**Table of density, band gap and volume per atom for crystals of space group I2_12_12_1**

The table lists density, band gap and volume per atom for 19 crystals of space group I2_12_12_1, calculated with PBEsol in VASP. Mean atomic mass: obtained from the formula, not computed. Band gaps calculated with PBEsol are usually smaller than measured ones.

| crystal | density (g/cm³) | band gap (eV) | volume per atom (Å³) | mean atomic mass (u) |
|---|---|---|---|---|
| MgZnSiO4 | 3.80 | 3.385 | 11.33 | 26 |
| SiGeSnN4 | 5.55 | 1.634 | 11.78 | 39 |
| MgZnC2N4 | 2.62 | 3.675 | 13.46 | 21 |
| ZnAlPdPt5 | 16.83 | 0.000 | 14.48 | 147 |
| CuBSeS | 5.09 | 1.508 | 15.11 | 46 |
| Si2GeC | 3.84 | 0.673 | 15.23 | 35 |
| SiGePbC | 7.03 | 0.000 | 18.89 | 80 |
| Sr2Au3PdGe4 | 9.39 | 0.000 | 20.56 | 116 |
| Zn2SeS | 4.84 | 1.600 | 20.76 | 60 |
| MgSiAsP | 2.99 | 1.083 | 21.98 | 40 |
| AlAuTeS | 6.45 | 0.236 | 24.68 | 96 |
| AlAgTeS | 4.91 | 0.950 | 24.91 | 74 |
| TiSeS | 3.45 | 0.957 | 25.51 | 53 |
| Cd2SeS | 5.27 | 0.704 | 26.45 | 84 |
| ScAgTeS | 4.74 | 0.950 | 27.40 | 78 |
| In4As3P | 5.40 | 0.000 | 27.50 | 89 |
| CdPbAsP | 6.32 | 0.000 | 27.97 | 106 |
| SnSeS | 4.38 | 1.358 | 29.02 | 77 |
| MgSnBiP | 5.31 | 0.000 | 29.92 | 96 |

Where the band gap is larger, the mean atomic mass is mostly lower. Against the trend, SnSeS, although its band gap (1.358 eV) is larger than that of Si2GeC (0.673 eV), has a mean atomic mass of 77 u, which is higher than the 35 u of Si2GeC. Among the 4 crystals that contain zinc, the band gap averages 2.165 eV. The other crystals average 0.670 eV.